### Calculated Fermi velocity and lattice parameter a of crystals of space group P4/mmm that contain silicon

The table below lists the Fermi velocity and lattice parameter a of 8 crystals of space group P4/mmm that contain silicon, all calculated with SCAN in VASP.

```
crystal  mean Fermi velocity (×10⁵ m/s)  a (Å)
SiH2Se                            6.740   3.35
ZrHfSi2                           4.110   3.78
CoRuSi2                           4.193   2.86
NiRuSi2                           5.345   2.88
IrRuSi2                           4.069   2.97
SiTeH2                            9.137   3.39
SiH2S                             4.227   3.35
CoNiSi2                           4.191   2.75
```

In this table the Fermi velocity and the lattice parameter a do not seem to be related in any clear way. With a Fermi velocity of 4.110 ×10⁵ m/s for ZrHfSi2 and 4.191 ×10⁵ m/s for CoNiSi2, the two are almost equal there, yet the lattice parameter a is 3.78 Å against 2.75 Å. If we split the table, the 3 crystals that contain ruthenium average 2.90 Å in lattice parameter a, and the remaining ones 3.32 Å.